Work function, surface energy and maximum atomic spin moment across a set of films that contain cobalt

Below, work function, surface energy and maximum atomic spin moment for 12 films that contain cobalt. All of it was calculated in SIESTA at the PBEsol level.

```
crystal        crystal structure    film  work function (eV)  surface energy (J/m²)  max. spin moment of an atom (μB)
CoSb2O6(100)            P4_2/mnm   7.0 Å               6.172                   1.19                             2.653
CoNiPt(110)                 I4mm   7.4 Å               4.998                   2.71                             1.969
Fe2CoAu(110)                Pmmm   4.3 Å               4.793                   2.06                             2.800
MnCo2Si(110)             Heusler   5.9 Å               4.634                   2.70                             3.340
CoRh(001)                   C2/m  17.3 Å               4.588                   2.88                             1.880
MnGaCo2(110)             Heusler   8.0 Å               4.576                   2.69                             3.331
FeCoNi(010)                 Imm2   8.8 Å               4.467                   3.04                             2.922
CoPdO2(11-20)               R-3m   4.2 Å               4.411                   1.78                             1.645
CoRu(11-20)                 R-3m   7.7 Å               4.192                   3.22                             1.506
TiCo2Sn(110)             Heusler   4.2 Å               3.924                   1.86                             0.006
CoNiB(010)                  Ima2   9.8 Å               3.877                   3.60                             1.372
HfCoSi(110)         half-Heusler  10.1 Å               3.609                   2.05                             0.001
```

MnCo2Si(110) has the largest maximum atomic spin moment in the table, 3.340 μB, while HfCoSi(110) has the smallest, 0.001 μB. Sort by maximum atomic spin moment and the work function mostly climbs along, though a few crystals step out of line. Take MnGaCo2(110) and CoNiPt(110): the maximum atomic spin moment is larger for MnGaCo2(110) (3.331 μB against 1.969 μB), but the work function is smaller (4.576 eV against 4.998 eV).